We report the Fermi velocity, net spin moment per atom and degree of spin polarisation near the Fermi level of 14 crystals with the Heusler structure. Each value was calculated with WC, as implemented in FLEUR. Prior to these calculations, the structures were relaxed with PBEsol.

| crystal | mean Fermi velocity (×10⁵ m/s) | net moment per atom (μB) | degree of spin polarisation (%) |
|---|---|---|---|
| CrFe2Si | 1.1 | 0.499 | 98 |
| AlFe2W | 1.9 | 0.218 | 87 |
| VMn2Sn | 2.3 | 0.237 | 82 |
| VFe2Si | 1.6 | 0.197 | 81 |
| NiRh2Sn | 1.9 | 0.237 | 69 |
| Co2NiGe | 2.2 | 0.538 | 56 |
| LaCeMg2 | 1.2 | 0.235 | 56 |
| VRh2Sn | 1.7 | 0.588 | 52 |
| Co2WSi | 2.0 | 0.232 | 49 |
| FeRu2Si | 3.2 | 0.924 | 38 |
| MnAlNi2 | 4.2 | 1.002 | 33 |
| MnGaNi2 | 4.1 | 0.992 | 31 |
| Co2MoSi | 1.7 | 0.592 | 31 |
| VFeRu2 | 3.1 | 1.021 | 8 |

The net spin moment per atom spans from 0.197 μB for VFe2Si to 1.021 μB for VFeRu2. A higher degree of spin polarisation near the Fermi level is, in most cases, accompanied by a smaller net spin moment per atom. The trend does not hold for CrFe2Si and Co2WSi. Although the degree of spin polarisation near the Fermi level of CrFe2Si is higher (98 % compared with 49 %), its net spin moment per atom is larger, at 0.499 μB against 0.232 μB.